Mean nearest-neighbour distance, surface energy, work function and density of states near the Fermi level for a set of films that contain niobium

Listed here are 7 films that contain niobium with their mean nearest-neighbour distance, surface energy, work function and density of states near the Fermi level, each obtained from a PBEsol calculation in GPAW.

| crystal | crystal structure | film | mean nearest-neighbour distance (Å) | surface energy (J/m²) | work function (eV) | DOS within 0.2 eV of the Fermi level (states/eV per atom) |
|---|---|---|---|---|---|---|
| NbW2(10-10) | P-3m1 | 11.7 Å | 2.64 | 3.6 | 4.28 | 0.6 |
| ScNbGa2(110) | P4/mmm | 10.2 Å | 2.81 | 1.4 | 3.76 | 0.7 |
| NbAl12(001) | Im-3 | 11.4 Å | 2.72 | 1.2 | 4.17 | 0.4 |
| TiNbC2(11-20) | R-3m | 6.2 Å | 2.07 | 3.7 | 3.97 | 0.6 |
| NbMo(010) | Cmmm | 9.1 Å | 2.71 | 2.7 | 4.56 | 0.9 |
| TaNb(110) | CsCl type | 13.9 Å | 2.78 | 2.4 | 4.71 | 1.3 |
| NbFe2(10-10) | P6_3/mmc | 8.1 Å | 2.44 | 3.2 | 4.32 | 1.5 |

Among these crystals, ScNbGa2(110) has the largest mean nearest-neighbour distance (2.81 Å) and TiNbC2(11-20) the smallest (2.07 Å). With some exceptions, the crystals whose surface energy is higher show a smaller mean nearest-neighbour distance. The trend does not hold for NbW2(10-10) and NbFe2(10-10). Although NbW2(10-10) has the higher surface energy (3.6 J/m² against 3.2 J/m²), its mean nearest-neighbour distance is larger: 2.64 Å against 2.44 Å.